The work function and density of states near the Fermi level given here for 14 sheets that contain sulfur are computed values. They come from LDA calculations carried out with PySCF 2.15.1. The geometries used here come from an earlier relaxation with PBE+D3(BJ).

| crystal | form | work function (eV) | DOS within 0.2 eV of the Fermi level (states/eV per atom) |
|---|---|---|---|
| B2TeS2 | parallel, S over S | 3.8 | 0.3 |
| ReWS4 | 2 layers | 4.2 | 0.4 |
| ReMoSe2S2 | 2 layers | 4.2 | 0.4 |
| ReMoS4 | 3 layers | 4.4 | 0.5 |
| TaS2 | 4 layers | 5.2 | 0.4 |
| Nb2CS2 | 2 layers | 5.8 | 0.3 |
| VS2 | 2 layers | 5.8 | 0.7 |
| TaW3S8 | 2 layers | 5.9 | 0.3 |
| TaWS4 | single layer | 6.0 | 0.4 |
| MoSnS4 | 2 layers | 6.1 | 0.3 |
| TaMoS4 | single layer | 6.1 | 0.4 |
| NbSnS4 | 2 layers | 6.2 | 0.4 |
| NbWS4 | 2 layers | 6.2 | 0.4 |
| NbS2 | turned 180°, S over Nb | 6.5 | 0.8 |

Density of states near the Fermi level and work function show no clear relation in this table.